The table below lists the density of states near the Fermi level and surface energy of 8 films that contain nickel, all calculated with r2SCAN in the unnamed code.

| crystal | crystal structure | film | DOS within 0.2 eV of the Fermi level (states/eV per atom) | surface energy (J/m²) |
|---|---|---|---|---|
| Ni3Sn(10-10) | P6_3/mmc | 4.5 Å | 1.637 | 1.445 |
| Al4CoNiRu2(100) | I4/mmm | 6.2 Å | 0.644 | 2.247 |
| NiCuAgSn(010) | P2_1/m | 4.3 Å | 0.606 | 0.962 |
| Al5Co2NiIr2(110) | P2/m | 10.6 Å | 0.518 | 2.753 |
| NiSi2(311) | fluorite | 4.9 Å | 0.403 | 1.666 |
| NiPdGe2(010) | P2_1/m | 5.3 Å | 0.398 | 1.302 |
| ZnBe6Ni(11-20) | R-3m | 5.5 Å | 0.350 | 1.784 |
| Al6NiCuPt2(11-20) | P3m1 | 8.3 Å | 0.326 | 1.546 |

In the density of states near the Fermi level column the two ends are Ni3Sn(10-10) and Al6NiCuPt2(11-20): Ni3Sn(10-10) has the highest density of states near the Fermi level with 1.637 states/eV per atom, and Al6NiCuPt2(11-20) the lowest density of states near the Fermi level with 0.326 states/eV per atom. The surface energy does not follow the density of states near the Fermi level in any clear way across these crystals.